## Crystals that contain arsenic: mean nearest-neighbour distance and density

This table brings together 9 crystals that contain arsenic and reports their mean nearest-neighbour distance and density, which we compute with PBEsol in GPAW 26.7.0.

| crystal | structure | mean nearest-neighbour distance (Å) | density (g/cm³) |
|---|---|---|---|
| Ba3LaAs2 | Immm | 3.27 | 5.7 |
| Ca6As3P | R-3m | 2.89 | 2.6 |
| LiSn2As2 | R-3m | 2.71 | 5.7 |
| In4As3P | P-4m2 | 2.60 | 5.4 |
| Al3AsP2 | P-3m1 | 2.53 | 3.6 |
| TaAs | zinc blende | 2.49 | 9.0 |
| Al2Ga2InAs5 | R3m | 2.47 | 4.7 |
| Al4As3P | Cm | 2.42 | 3.4 |
| AlIn5As2N4 | Cm | 2.15 | 6.2 |

At the top of the range in mean nearest-neighbour distance stands Ba3LaAs2 with 3.27 Å. At the bottom stands AlIn5As2N4 with 2.15 Å. The density and the mean nearest-neighbour distance show no clear relation in this table.